# Table of Debye temperature, minimum direct gap and elastic constant C12 for crystals that contain sodium

The table below lists the Debye temperature, minimum direct gap and elastic constant C12 of 15 crystals that contain sodium, which we calculate with PBEsol in Quantum ESPRESSO.

```json
[
  {"crystal": "NaPF6", "structure": "Fm-3m", "elastic Debye temperature (K)": 270.4, "minimum direct gap (eV)": 7.2, "C12 (GPa)": 6.25},
  {"crystal": "NaLiTe", "structure": "P4/nmm", "elastic Debye temperature (K)": 233.1, "minimum direct gap (eV)": 2.3, "C12 (GPa)": 6.84},
  {"crystal": "NaBr", "structure": "rock salt", "elastic Debye temperature (K)": 217.2, "minimum direct gap (eV)": 4.1, "C12 (GPa)": 9.42},
  {"crystal": "NaP3", "structure": "R-3m", "elastic Debye temperature (K)": 109.9, "minimum direct gap (eV)": 0.8, "C12 (GPa)": 13.46},
  {"crystal": "NaSrSb", "structure": "half-Heusler", "elastic Debye temperature (K)": 201.3, "minimum direct gap (eV)": 1.7, "C12 (GPa)": 15.60},
  {"crystal": "NaSrAs", "structure": "half-Heusler", "elastic Debye temperature (K)": 242.0, "minimum direct gap (eV)": 1.5, "C12 (GPa)": 16.46},
  {"crystal": "NaHF2", "structure": "R-3m", "elastic Debye temperature (K)": 327.9, "minimum direct gap (eV)": 7.0, "C12 (GPa)": 17.94},
  {"crystal": "Na3IO", "structure": "Pm-3m", "elastic Debye temperature (K)": 305.8, "minimum direct gap (eV)": 2.1, "C12 (GPa)": 18.11},
  {"crystal": "Na2ScH4ClO4", "structure": "P4/nmm", "elastic Debye temperature (K)": 349.4, "minimum direct gap (eV)": 4.5, "C12 (GPa)": 25.16},
  {"crystal": "Na3CaBiSe4", "structure": "P-43m", "elastic Debye temperature (K)": 143.3, "minimum direct gap (eV)": 2.0, "C12 (GPa)": 27.25},
  {"crystal": "NaPN2", "structure": "I-42d", "elastic Debye temperature (K)": 777.2, "minimum direct gap (eV)": 4.8, "C12 (GPa)": 41.45},
  {"crystal": "NaHF2", "structure": "I4/mcm", "elastic Debye temperature (K)": 433.7, "minimum direct gap (eV)": 6.9, "C12 (GPa)": 45.20},
  {"crystal": "Ba2NaBrO6", "structure": "Fm-3m", "elastic Debye temperature (K)": 418.2, "minimum direct gap (eV)": 0.7, "C12 (GPa)": 53.73},
  {"crystal": "NaYO2", "structure": "R-3m", "elastic Debye temperature (K)": 494.0, "minimum direct gap (eV)": 4.4, "C12 (GPa)": 62.65},
  {"crystal": "NaSbN2", "structure": "R-3m", "elastic Debye temperature (K)": 511.1, "minimum direct gap (eV)": 1.9, "C12 (GPa)": 72.49}
]
```

- The elastic constant C12 ranges from 6.25 GPa for NaPF6 to 72.49 GPa for NaSbN2.
- As a rule, where the Debye temperature is higher, the elastic constant C12 is higher too.
- One departure is seen for NaPF6, whose Debye temperature of 270.4 K is higher than the 143.3 K of Na3CaBiSe4, while its elastic constant C12 of 6.25 GPa is lower than the 27.25 GPa of Na3CaBiSe4.